Calculations with PBEsol in the unnamed code give the lattice parameter a and net spin moment per atom for each of the 7 crystals of space group P-3m1 that contain germanium in the table.

| crystal | a (Å) | net moment per atom (μB) |
|---|---|---|
| GaNi9Ge2 | 4.99 | 0.05 |
| Ga2Ni9Ge | 4.99 | 0.15 |
| Sr2MnGeO6 | 5.44 | 0.30 |
| Sr2VGeO6 | 5.47 | 0.10 |
| Sr2ReGeO6 | 5.48 | 0.27 |
| Sr2CrGeO6 | 5.45 | 0.20 |
| Fe2Co3Ge | 3.98 | 1.62 |

Sorting the crystals by net spin moment per atom leaves the lattice parameter a without any clear order, so the two appear unrelated in this set. With 1.62 μB, the net spin moment per atom of Fe2Co3Ge is the largest in the table. The net spin moment per atom of GaNi9Ge2, 0.05 μB, is the smallest.